The shear modulus, lattice parameter a, elastic constant C13 and elastic constant C33 of 6 crystals of space group P-4m2 that contain sulfur were calculated with PBE in the unnamed plane-wave code and are gathered in the table that follows.

```json
[
  {"crystal": "CuHgTeS", "shear modulus (GPa)": 10.99, "a (Å)": 4.0419, "C13 (GPa)": 47.2, "C33 (GPa)": 76.46},
  {"crystal": "MnHgS2", "shear modulus (GPa)": 15.93, "a (Å)": 4.1008, "C13 (GPa)": 49.1, "C33 (GPa)": 66.42},
  {"crystal": "MgHgS2", "shear modulus (GPa)": 17.38, "a (Å)": 4.1557, "C13 (GPa)": 45.6, "C33 (GPa)": 61.61},
  {"crystal": "CdHgS2", "shear modulus (GPa)": 16.57, "a (Å)": 4.2185, "C13 (GPa)": 45.6, "C33 (GPa)": 63.36},
  {"crystal": "ZnHgTeS", "shear modulus (GPa)": 14.29, "a (Å)": 4.2721, "C13 (GPa)": 38.7, "C33 (GPa)": 62.77},
  {"crystal": "CdHgTeS", "shear modulus (GPa)": 13.31, "a (Å)": 4.4587, "C13 (GPa)": 35.7, "C33 (GPa)": 52.05}
]
```

The lattice parameter a ranges from 4.0419 Å for CuHgTeS to 4.4587 Å for CdHgTeS. Crystals with a higher elastic constant C13 tend to have a smaller lattice parameter a, though the trend is not strict. Compare MnHgS2 with CuHgTeS. The former has the higher elastic constant C13, 49.1 GPa against 47.2 GPa, but its lattice parameter a is larger, 4.1008 Å against 4.0419 Å.